Ionisation energy and minimum direct gap of films that contain aluminium

This covers 9 films that contain aluminium. For each one the table gives ionisation energy and minimum direct gap, calculated with PBEsol in VASP 6.6.1. All crystal structures come from an earlier relaxation with r2SCAN.

```json
[
  {"crystal": "Al2B3As5(100)", "crystal structure": "C2", "film": "16.5 Å", "ionisation energy (eV)": 4.6, "minimum direct gap (eV)": 0.92},
  {"crystal": "AlGa2In2Sb5(11-20)", "crystal structure": "R3m", "film": "9.0 Å", "ionisation energy (eV)": 4.7, "minimum direct gap (eV)": 0.92},
  {"crystal": "Al2PN(100)", "crystal structure": "P-4m2", "film": "16.0 Å", "ionisation energy (eV)": 4.8, "minimum direct gap (eV)": 1.14},
  {"crystal": "Al2GaInN4(100)", "crystal structure": "I-4", "film": "11.3 Å", "ionisation energy (eV)": 4.9, "minimum direct gap (eV)": 0.66},
  {"crystal": "AlBPN(11-20)", "crystal structure": "P3m1", "film": "11.1 Å", "ionisation energy (eV)": 5.0, "minimum direct gap (eV)": 1.48},
  {"crystal": "Y2ScAlO6(11-20)", "crystal structure": "P-6m2", "film": "7.1 Å", "ionisation energy (eV)": 5.1, "minimum direct gap (eV)": 3.21},
  {"crystal": "Al2GaAs3(010)", "crystal structure": "Imm2", "film": "18.3 Å", "ionisation energy (eV)": 5.2, "minimum direct gap (eV)": 1.44},
  {"crystal": "Al6SbAs3P2(010)", "crystal structure": "Cm", "film": "6.1 Å", "ionisation energy (eV)": 5.3, "minimum direct gap (eV)": 1.18},
  {"crystal": "AlBN2(010)", "crystal structure": "Pmc2_1", "film": "5.0 Å", "ionisation energy (eV)": 6.1, "minimum direct gap (eV)": 2.67}
]
```

Minimum direct gap and ionisation energy tend to go together. Where the minimum direct gap is larger, the ionisation energy is usually higher too. It doesn't hold for every pair. AlBPN(11-20) has a minimum direct gap of 1.48 eV and Al6SbAs3P2(010) one of 1.18 eV. Still, the ionisation energy of AlBPN(11-20) (5.0 eV) is lower than that of Al6SbAs3P2(010) (5.3 eV).